Films with (001) faces: ionisation energy, electron affinity and minimum direct gap

The table gives ionisation energy, electron affinity and minimum direct gap for 9 films with (001) faces, calculated with WC in SIESTA. Structures come from an earlier relaxation with PBEsol.

| crystal | crystal structure | film | ionisation energy (eV) | electron affinity (eV) | minimum direct gap (eV) |
|---|---|---|---|---|---|
| PbS(001) | rock salt | 8.9 Å | 4.4 | 3.461 | 0.900 |
| TiCu4S4(001) | I-42m | 10.5 Å | 5.8 | 4.873 | 1.372 |
| MgTaNbO6(001) | P-42_1m | 9.2 Å | 7.5 | 5.672 | 1.786 |
| Sr2TiO4(001) | I4/mmm | 18.8 Å | 3.6 | 1.613 | 2.080 |
| HfTiO4(001) | P2/c | 7.6 Å | 5.9 | 3.566 | 2.335 |
| ZrTiO4(001) | P2/c | 5.1 Å | 5.6 | 3.052 | 2.591 |
| LiNbO3(001) | C2/c | 19.6 Å | 5.9 | 3.123 | 2.860 |
| ZrHfO4(001) | P2_1 | 10.4 Å | 4.3 | 0.862 | 3.482 |
| CsSrBr3(001) | Pnma | 4.0 Å | 5.7 | 1.398 | 4.306 |

A larger minimum direct gap tends to go with a smaller electron affinity, with some exceptions. An exception is MgTaNbO6(001). Its minimum direct gap, 1.786 eV, is larger than that of PbS(001), 0.900 eV, but its electron affinity, 5.672 eV, is larger than the 3.461 eV of PbS(001). The tendency likewise fails for LiNbO3(001) against Sr2TiO4(001): a larger minimum direct gap (2.860 eV against 2.080 eV) goes with a larger electron affinity (3.123 eV against 1.613 eV). The electron affinity is largest for MgTaNbO6(001) and smallest for ZrHfO4(001).